Here we list elastic constant C12 and formation energy for 9 crystals of space group P-6m2. The calculations used SevenNet-l3i5 and were run in SevenNet.

<table>
<tr><th>crystal</th><th>C12 (GPa)</th><th>formation energy (eV/atom)</th></tr>
<tr><td>La2HSe2F</td><td>68</td><td>-2.28</td></tr>
<tr><td>Sr2NiCuAs2</td><td>45</td><td>-0.80</td></tr>
<tr><td>Ti6GaSn</td><td>110</td><td>-0.35</td></tr>
<tr><td>CrMo3C2N2</td><td>280</td><td>-0.22</td></tr>
<tr><td>MgAu4Ge</td><td>104</td><td>-0.21</td></tr>
<tr><td>Mo2AlC</td><td>163</td><td>-0.13</td></tr>
<tr><td>MgCo4Ge</td><td>119</td><td>0.02</td></tr>
<tr><td>Ni5Pd</td><td>195</td><td>0.05</td></tr>
<tr><td>GaRu6Sn</td><td>242</td><td>0.10</td></tr>
</table>

The highest elastic constant C12 belongs to CrMo3C2N2 (280 GPa). The lowest elastic constant C12 belongs to Sr2NiCuAs2 (45 GPa). In most cases, the formation energy is higher where the elastic constant C12 is higher. This is a tendency, not a rule. One exception is CrMo3C2N2. It has a higher elastic constant C12 than MgCo4Ge (280 GPa against 119 GPa), but its formation energy is lower (-0.22 eV/atom against 0.02 eV/atom).